Computed electron affinity, band gap and ionisation energy of sheets that contain titanium

For 11 sheets that contain titanium, we calculated the electron affinity, band gap and ionisation energy with r2SCAN in VASP 6.6.1, and the results are collected below. For the structures, we used geometries relaxed with PBEsol.

<table>
<tr><th>crystal</th><th>electron affinity (eV)</th><th>band gap (eV)</th><th>ionisation energy (eV)</th></tr>
<tr><td>TiSnS4</td><td>6.312</td><td>0.33</td><td>6.64</td></tr>
<tr><td>Ti2SeS3</td><td>5.851</td><td>0.65</td><td>6.50</td></tr>
<tr><td>TiSn2S6</td><td>5.793</td><td>0.89</td><td>6.68</td></tr>
<tr><td>Ti2Se3S</td><td>5.677</td><td>0.67</td><td>6.35</td></tr>
<tr><td>ZrTiSnS6</td><td>5.612</td><td>1.03</td><td>6.64</td></tr>
<tr><td>Hf2TiS6</td><td>5.593</td><td>0.82</td><td>6.41</td></tr>
<tr><td>ZrHf2TiS8</td><td>5.562</td><td>0.92</td><td>6.48</td></tr>
<tr><td>Hf4TiSe10</td><td>5.316</td><td>0.30</td><td>5.62</td></tr>
<tr><td>TiCrCl6</td><td>5.239</td><td>0.35</td><td>5.59</td></tr>
<tr><td>TiS3</td><td>5.046</td><td>0.54</td><td>5.59</td></tr>
<tr><td>TiGeO3</td><td>4.042</td><td>1.99</td><td>6.03</td></tr>
</table>

A higher ionisation energy tends to go with a larger electron affinity, although not in every case. This does not hold for ZrHf2TiS8 and Ti2Se3S. The ionisation energy of ZrHf2TiS8 is higher (6.48 eV against 6.35 eV), but its electron affinity of 5.562 eV is smaller than the 5.677 eV of Ti2Se3S.

The mean electron affinity is 5.681 eV for the 8 crystals that contain sulfur and 4.866 eV for all the others. In this set, TiGeO3 has the smallest electron affinity, at 4.042 eV, and TiSnS4 the largest electron affinity, at 6.312 eV.